Here 14 point defects in crystals that contain sulfur appear with their density of states near the Fermi level, change in volume per atom and distance to the site's neighbours, each computed with PBE+D3(BJ) using VASP 6.6.1.

| crystal | crystal structure | defect | DOS within 0.4 eV of the Fermi level (states/eV per atom) | change in volume (%) | mean distance to neighbours (Å) |
|---|---|---|---|---|---|
| Sn4Te3S5 | Cm | 25% Al | 0.297 | -4.7 | 2.5288 |
| ZrMoTeS3 | P3m1 | Ta-doped, cell of 24 atoms | 0.476 | -1.5 | 2.4405 |
| ZrHfTe2S2 | Pm | 25% As | 0.304 | -1.2 | 2.6295 |
| VMoS4 | P-6m2 | P-doped, cell of 24 atoms | 0.410 | -1.1 | 2.4160 |
| Pt4Te4Se3S | P3m1 | 8.33% As | 0.345 | -0.9 | 2.5349 |
| NbW2MoS8 | Cm | 6.25% P | 0.335 | -0.8 | 2.4246 |
| Sn2TeSeS2 | P3m1 | Br-doped, −2% biaxial strain in the (0001) plane, cell of 24 atoms | 0.282 | -0.1 | 2.9282 |
| NbSbS4 | P3m1 | Ti-doped, cell of 24 atoms | 0.535 | 0.0 | 2.4676 |
| TaMoSe3S | P3m1 | 16.7% Cl, +1% biaxial strain in the (0001) plane | 0.190 | 0.1 | 2.5456 |
| ScVSe2S2 | P3m1 | Br-doped, cell of 24 atoms | 0.477 | 1.7 | 2.5795 |
| TaMoTeS3 | P3m1 | Br-doped, cell of 24 atoms | 0.294 | 2.0 | 2.6780 |
| TaNbSe3S | P3m1 | Lu-doped, cell of 24 atoms | 0.563 | 2.8 | 2.7032 |
| Pt2Se3S | Pm | 12.5% In | 0.236 | 3.4 | 2.6710 |
| ScNbSe2S2 | P3m1 | Bi-doped, cell of 24 atoms | 0.459 | 3.8 | 2.6914 |

Across these crystals, the density of states near the Fermi level does not follow the distance to the site's neighbours in any clear way. The distance to the site's neighbours barely separates Br-doped TaMoTeS3 (2.6780 Å) from Bi-doped ScNbSe2S2 (2.6914 Å), while the density of states near the Fermi level does: 0.294 states/eV per atom against 0.459 states/eV per atom. Of the crystals, 4 contain niobium. Their mean density of states near the Fermi level is 0.473 states/eV per atom, compared with 0.331 states/eV per atom for the rest.